Calculated maximum atomic spin moments for crystals of two elements

This table holds calculated maximum atomic spin moments for 12 crystals of two elements. The method is HSEsol, and the program is VASP. All structures were first relaxed with PBEsol. The calculations here then started from them. The mean atomic mass is not a calculated result. It follows from the formula.

| crystal | structure | mean atomic mass (u) | max. spin moment of an atom (μB) |
|---|---|---|---|
| EuS | rock salt | 92 | 6.7 |
| EuH2 | fluorite | 51 | 6.7 |
| Mn5O8 | C2/m | 31 | 4.4 |
| MnTe | Cmcm | 91 | 4.3 |
| Cr2O3 | R-3c | 30 | 2.8 |
| CoNi | P4/mmm | 59 | 2.0 |
| PrO2 | fluorite | 58 | 1.3 |
| PrO2 | rutile | 58 | 1.1 |
| VO2 | Pnma | 28 | 1.1 |
| VO2 | P4_2/mnm | 28 | 1.0 |
| CoSi | CsCl type | 44 | 1.0 |
| CeTe | rock salt | 134 | 1.0 |

In this table the maximum atomic spin moment and the mean atomic mass show no clear relation.